Values of band gaps were computed with optB86b-vdW in VASP 6.6.1 for 8 crystals that contain germanium. They are listed below. The geometries were taken from earlier relaxations with PBE. The column of mean atomic mass is derived from the formula of each crystal rather than calculated.

```
crystal     structure  band gap (eV)  mean atomic mass (u)
SiGe      zinc blende          0.629                    50
CaSiGe            R3m          0.000                    47
Si5GeSn2           Pm          0.264                    56
In2Ge2O7         C2/m          1.738                    44
GeSnPbC          Pmm2          0.000                   103
TaGeSnC          Pmm2          0.000                    96
Co4SiGe         P-6m2          0.000                    56
SiGeO4         C222_1          4.177                    27
```

For most crystals in the table, a larger band gap corresponds to a lower mean atomic mass. Si5GeSn2 has a larger band gap than CaSiGe (0.264 eV against 0.000 eV), but its mean atomic mass is higher (56 u against 47 u).